**Calculated Debye temperature, density and mean nearest-neighbour distance of crystals that contain scandium**

This step of the workflow collects the Debye temperature, density and mean nearest-neighbour distance of 11 crystals that contain scandium, each calculated with PET-OMAD-S using UPET.

| crystal | structure | elastic Debye temperature (K) | density (g/cm³) | mean nearest-neighbour distance (Å) |
|---|---|---|---|---|
| ScAl3N4 | Pm-3m | 1083.4 | 4.12 | 2.0935 |
| Sc2ZrB6 | R-3m | 981.6 | 4.58 | 2.0414 |
| YSc2N3 | Immm | 757.5 | 5.00 | 2.2539 |
| ScBN2 | Pna2_1 | 684.0 | 3.86 | 1.6893 |
| ScHfN2 | P4/mmm | 638.3 | 9.34 | 2.2301 |
| ScHf3N4 | Pm-3m | 556.2 | 11.72 | 2.2421 |
| Sc3C2I | P-3m1 | 504.9 | 4.82 | 2.4113 |
| ScRh3B | Pm-3m | 451.5 | 8.99 | 2.2025 |
| ScRu | CsCl type | 336.3 | 7.66 | 2.7401 |
| ScNbTe2 | P-3m1 | 328.3 | 7.32 | 2.8347 |
| ScNbGe2Te8 | Cm | 178.4 | 6.55 | 2.7353 |

Looking at the Debye temperature column, ScAl3N4 comes out on top with 1083.4 K and ScNbGe2Te8 at the bottom with 178.4 K. Across most of the table, the crystals with a larger mean nearest-neighbour distance are the ones with a lower Debye temperature. ScRh3B and YSc2N3 are one counterexample. The mean nearest-neighbour distance of YSc2N3 (2.2539 Å) is larger than that of ScRh3B (2.2025 Å), but the Debye temperature of YSc2N3 (757.5 K) is higher than that of ScRh3B (451.5 K). ScAl3N4 and ScBN2 also depart from the tendency: the mean nearest-neighbour distance is larger for ScAl3N4 (2.0935 Å) than for ScBN2 (1.6893 Å), whereas the Debye temperature is higher for ScAl3N4 (1083.4 K) than for ScBN2 (684.0 K).